# Crystals that contain scandium compared by density and volume per atom

This table covers 18 crystals that contain scandium. Their density and volume per atom were calculated in UPET at the PET-OMat-S level. Mean atomic mass is set by the formula alone and is not a calculated quantity.

```
crystal,structure,density (g/cm³),volume per atom (Å³),mean atomic mass (u)
Na3ScF6,P2_1/c,2.8,13.675,22.79
Cs3ScCl6,Fm-3m,2.8,38.617,65.64
Sc2Co,I4/mcm,4.4,18.715,49.62
Sc3AlIn2N6,P31m,4.6,14.240,39.63
Sc8AlInN10,P4/m,4.7,11.431,32.08
CsLuScAsC,Pmm2,4.7,31.235,87.95
ScTiN2,P4mm,4.8,10.508,30.21
Y3Sc2BN6,P2/m,4.9,12.732,37.62
KScSn2O6,Amm2,5.0,13.833,41.75
Sc2GaN3,C2/m,5.1,11.012,33.61
ScMn2InO6,P-3m1,5.1,11.871,36.56
ScGeSbSe4,Cmme,5.2,25.300,79.32
YSc2AlInN5,Imm2,5.4,11.936,39.07
ScAlIn2O6,R3,5.6,11.694,39.76
Sc2SiPb,Pmn2_1,6.1,22.084,81.30
ScFe2BiO6,R3,6.3,12.098,46.16
LuSc,WC type,6.8,27.051,109.96
ScTaGa2As2,F222,8.3,17.273,85.87
```

Broadly, a larger volume per atom goes with a higher mean atomic mass in this set. Compare Na3ScF6 and ScAlIn2O6: Na3ScF6 has the larger volume per atom, 13.675 Å³ against 11.694 Å³, yet its mean atomic mass of 22.79 u is lower than the 39.76 u found for ScAlIn2O6. The largest volume per atom in the table belongs to Cs3ScCl6 (38.617 Å³), the smallest to ScTiN2 (10.508 Å³). Averaged over the 6 entries that contain nitrogen, the volume per atom is 11.976 Å³. For the rest it is 20.287 Å³.